## Crystals of space group I-42d: band gaps

Using the unnamed code, the band gaps were calculated at the HSE06 level for 12 crystals of space group I-42d, and the values are summarised in the following table. The crystal structures used in these calculations had previously been relaxed with r2SCAN. Unlike the other columns, the mean atomic mass is obtained from the formula rather than from the calculations.

| crystal | band gap (eV) | mean atomic mass (u) |
|---|---|---|
| LiAlTe2 | 3.1 | 72.3 |
| GaAgSe2 | 1.4 | 83.9 |
| LiGaSe2 | 3.2 | 58.7 |
| LiAlSe2 | 4.0 | 48.0 |
| LiInSe2 | 2.6 | 69.9 |
| CdGeAs2 | 0.4 | 83.7 |
| Lu2GeTe | 0.9 | 137.5 |
| InCuTe2 | 1.0 | 108.4 |
| AlAuS2 | 1.9 | 72.0 |
| Cd2TeSe | 1.4 | 107.8 |
| AgGaS2 | 2.3 | 60.4 |
| SnS2 | 3.0 | 60.9 |

Of the crystals considered, LiAlSe2 has the largest band gap, at 4.0 eV, whereas CdGeAs2, at 0.4 eV, has the smallest. Broadly speaking, the band gap and the mean atomic mass move in opposite directions: where the former is larger, the latter is usually lower.

This tendency is not without exceptions. LiAlTe2 has a larger band gap than AgGaS2 (3.1 eV against 2.3 eV), yet its mean atomic mass is higher (72.3 u against 60.4 u). In the series LiAlSe2 4.0 eV, LiGaSe2 3.2 eV, LiInSe2 2.6 eV, in which a single element is replaced by the next one down its group, the band gap decreases at each step. The mean band gap is 3.2 eV for the 4 crystals that contain lithium and 1.5 eV for those that do not.